# Computed lattice parameter b and lattice parameter a of crystals of space group F222

The table lists the lattice parameter b and lattice parameter a of 6 crystals of space group F222, which we calculate with LDA in VASP.

```
crystal,b (Å),a (Å)
VNiSi2Ge2,7.86,4.487
HfNiSi2Ge2,8.04,4.942
TiVSi2Ge2,8.17,4.739
TiNbSi4,8.21,4.757
TiTaSi2Ge2,8.34,4.831
Al3Cd5,8.46,6.224
```

- Crystals with a larger lattice parameter a mostly have a larger lattice parameter b as well.
- An exception is HfNiSi2Ge2, whose lattice parameter a of 4.942 Å is larger than that of TiNbSi4 (4.757 Å), while its lattice parameter b, 8.04 Å, is smaller than that of TiNbSi4, 8.21 Å.
- The lattice parameter a reaches its maximum for Al3Cd5 (6.224 Å) and its minimum for VNiSi2Ge2 (4.487 Å).

The calculations do not tell whether each of these crystals can actually be made. Some of them exist only on paper.